# Calculated band gap, density, formation energy and volume per atom for crystals of space group P3

Let's start with the table. It has 19 crystals of space group P3, and the band gap, density, formation energy and volume per atom for each come from calculations with PBEsol in the unnamed code.

| crystal | band gap (eV) | density (g/cm³) | formation energy (eV/atom) | volume per atom (Å³) |
|---|---|---|---|---|
| Sc3Al3Ga2B4N12 | 1.8 | 4.020 | −0.9570 | 9.75 |
| Sc3Al3Ga3In2BN12 | 1.7 | 4.872 | −0.9261 | 11.84 |
| Sc3Al3Ga2In3BN12 | 1.3 | 4.987 | −0.8511 | 12.19 |
| Sc3Al3GaIn4BN12 | 1.3 | 5.116 | −0.8135 | 12.49 |
| Al2Ga3InAsN5 | 1.3 | 5.513 | −0.5923 | 13.12 |
| AlGaI6O18 | 3.1 | 5.232 | −0.8465 | 13.99 |
| Ti3Ir3SiGe2 | 0.0 | 11.122 | −0.8258 | 14.82 |
| SrAlGaGe2O8 | 3.3 | 3.927 | −2.2631 | 14.88 |
| Ba2Al3GaO8 | 3.7 | 4.377 | −2.8705 | 14.99 |
| Ba2Al3FeO8 | 1.7 | 4.248 | −2.7289 | 15.06 |
| Ba2AlGa3O8 | 3.3 | 4.893 | −2.4546 | 15.49 |
| Ba2ScAl3O8 | 3.7 | 4.031 | −3.0990 | 15.55 |
| Ba2Al3InO8 | 2.9 | 4.519 | −2.7410 | 15.71 |
| Ba2Sc3GaO8 | 3.3 | 4.118 | −2.9504 | 17.49 |
| Ba2GaIn3O8 | 1.6 | 5.351 | −1.8779 | 18.11 |
| Si6GeSn3C2 | 0.5 | 4.493 | 0.1892 | 19.13 |
| Ca3Ag3AsP2 | 0.0 | 5.463 | −0.8134 | 19.61 |
| Si6Ge2Sn3C | 0.0 | 4.410 | 0.1917 | 21.40 |
| MgBe4CdTe6 | 2.0 | 5.074 | −0.3759 | 25.59 |

Now compare band gap with formation energy: crystals with a larger band gap mostly have a lower formation energy. If you compare MgBe4CdTe6 with Sc3Al3Ga2In3BN12, it goes against the trend. MgBe4CdTe6 has the larger band gap (2.0 eV against 1.3 eV), and still its formation energy (−0.3759 eV/atom) is higher than that of Sc3Al3Ga2In3BN12 (−0.8511 eV/atom). We can write down one more exception with AlGaI6O18 and Ba2Al3FeO8. The band gap is larger for AlGaI6O18, 3.1 eV compared with 1.7 eV for Ba2Al3FeO8. For formation energy, though, the value of AlGaI6O18, −0.8465 eV/atom, is higher than the value of Ba2Al3FeO8, −2.7289 eV/atom.